**Band gap and effective hole mass of crystals of four elements**

The following values of the band gap and effective hole mass refer to 12 crystals of four elements and were obtained from PBEsol+D3 calculations performed with SIESTA. Relaxation of the crystal structures had been carried out beforehand with r2SCAN.

| crystal | structure | band gap (eV) | hole mass (mₑ) |
|---|---|---|---|
| Hg2Ge2N3Cl3 | R3 | 0.323 | 0.88 |
| Cd6TeSe3S2 | Pm | 0.385 | 0.19 |
| Zn3Hg2SeS4 | R3m | 0.431 | 0.22 |
| Zn3CdHgSe5 | Imm2 | 0.561 | 0.15 |
| MgZn2CdO4 | Pm | 0.879 | 0.54 |
| CsRbTl2Cl6 | F-43m | 0.888 | 0.61 |
| InSiCN | P3m1 | 1.627 | 0.53 |
| SiGe2SnO8 | C2/m | 1.709 | 1.36 |
| RbSn2Sb3O12 | R-3 | 1.783 | 5.28 |
| RbSn2N3O12 | R-3 | 2.475 | 2.74 |
| Ba3AsPO8 | R3m | 4.297 | 2.46 |
| K2CaC2O6 | R-3m | 4.363 | 2.22 |

At the upper end of the effective hole mass values stands RbSn2Sb3O12, with 5.28 mₑ. At the lower end stands Zn3CdHgSe5, with 0.15 mₑ. A tendency can be seen for the effective hole mass to be larger in those crystals whose band gap is larger. An exception is Zn3CdHgSe5 compared with Hg2Ge2N3Cl3: its band gap is larger, 0.561 eV against 0.323 eV, yet its effective hole mass, 0.15 mₑ, is smaller than the 0.88 mₑ of Hg2Ge2N3Cl3. Averaged over the 3 crystals that contain tin, the effective hole mass is 3.13 mₑ. For the others it is 0.87 mₑ.